## Calculated gap between filled and empty levels and maximum atomic spin moment of point defects in crystals that contain oxygen

The gap between filled and empty levels and maximum atomic spin moment shown below were not measured but calculated, with r2SCANh in VASP, for 15 point defects in crystals that contain oxygen. For these calculations we started from crystal structures that had been relaxed with r2SCAN.

```
crystal	crystal structure	defect	gap between filled and empty levels (eV)	max. spin moment of an atom (μB)
LiLa2FeO6	R-3	Li interstitial, cell of 41 atoms	1.16	2.705
Li2O	R-3m	12.5% N, +2% biaxial strain in the (111) plane	0.00	0.576
ScGa2InO6	R3	Ga vacancy (site 2 of 2), cell of 39 atoms	1.50	0.574
Ba3SrTa2O9	P6_3/m	N-doped, cell of 30 atoms	2.07	0.563
WO3	P4/ncc	8.33% N	0.00	0.546
CdO	zinc blende	Cd vacancy, cell of 31 atoms	0.00	0.348
TaInO4	P2/c	6.25% P	1.77	0.340
Na2BiSbO4	C2	N-doped, cell of 32 atoms	1.37	0.287
ZnO	wurtzite	Ag-doped, cell of 36 atoms	0.00	0.273
K2Al2Sb2O7	P-3m1	Pb-doped, cell of 26 atoms	1.22	0.252
ZrO2	P4_2/nmc	Cd-doped, cell of 48 atoms	0.00	0.234
Na2MgC2O6	R-3	Pb-doped, cell of 44 atoms	1.72	0.204
CaWO4	I4_1/a	Nb-doped, cell of 24 atoms	0.00	0.190
LiIO3	P6_3	Sn-doped, cell of 30 atoms	0.00	0.186
BeO	P4_2/mnm	H-doped, cell of 64 atoms	2.68	0.148
```

For these crystals, the gap between filled and empty levels varies without any clear link to the maximum atomic spin moment. The maximum atomic spin moment of Li2O with 12.5% N (0.576 μB) is almost equal to that of the Ga vacancy in ScGa2InO6 (0.574 μB), and yet their values of gap between filled and empty levels are clearly apart: 0.00 eV for Li2O with 12.5% N and 1.50 eV for the Ga vacancy in ScGa2InO6.

The mean maximum atomic spin moment is 1.156 μB for the 3 crystals that contain lithium and 0.330 μB for the crystals that remain. Of all the crystals listed, the Li interstitial in LiLa2FeO6 has the largest maximum atomic spin moment (2.705 μB) and H-doped BeO the smallest (0.148 μB).